**Computed density of states near the Fermi level and substitution energy of selected point defects in crystals that contain titanium**

The density of states near the Fermi level and substitution energy of 11 point defects in crystals that contain titanium were obtained from PBE+D3(BJ) calculations performed with GPAW and are collected in the table.

| crystal | crystal structure | defect | DOS within 0.4 eV of the Fermi level (states/eV per atom) | substitution energy (eV) |
|---|---|---|---|---|
| HfTi4Se10 | P-3m1 | Ta-doped, cell of 45 atoms | 0.323 | 0.92 |
| HfTiTe2Se2 | P2/m | I-doped, cell of 24 atoms | 0.365 | 0.17 |
| ZrTiSe4 | P2/m | Bi-doped, +2.4% biaxial strain in the (100) plane, cell of 24 atoms | 0.220 | 3.55 |
| Ti3Te4Se2 | P3m1 | S-doped, cell of 36 atoms | 0.462 | -0.45 |
| TiMoTe2S2 | P-6m2 | As-doped, cell of 24 atoms | 0.644 | 0.69 |
| TiVS4 | P-3m1 | Ga-doped, −2.4% biaxial strain in the (0001) plane, cell of 24 atoms | 0.390 | 2.56 |
| TiSeS | P3m1 | Te-doped, cell of 27 atoms | 0.299 | 0.61 |
| TiSe2 | CdI2 type | Ta-doped, −3.6% biaxial strain in the (0001) plane, cell of 27 atoms | 0.374 | 0.89 |
| TiMoS4 | P-6m2 | Sb-doped, cell of 24 atoms | 0.446 | 2.02 |
| Ti2Se3S | P3m1 | W-doped, cell of 24 atoms | 0.515 | 1.84 |
| TiPtSe4 | P-3m1 | Ta-doped, cell of 24 atoms | 0.347 | 1.06 |

The highest density of states near the Fermi level in the table is found for As-doped TiMoTe2S2 (0.644 states/eV per atom), and the lowest for Bi-doped ZrTiSe4 (0.220 states/eV per atom). No systematic dependence of the substitution energy on the density of states near the Fermi level can be discerned from these data. The 8 crystals that contain selenium have a mean density of states near the Fermi level of 0.363 states/eV per atom, while the mean for the others is 0.493 states/eV per atom. All defects are neutral. Their energies are given for atoms exchanged with the pure elements.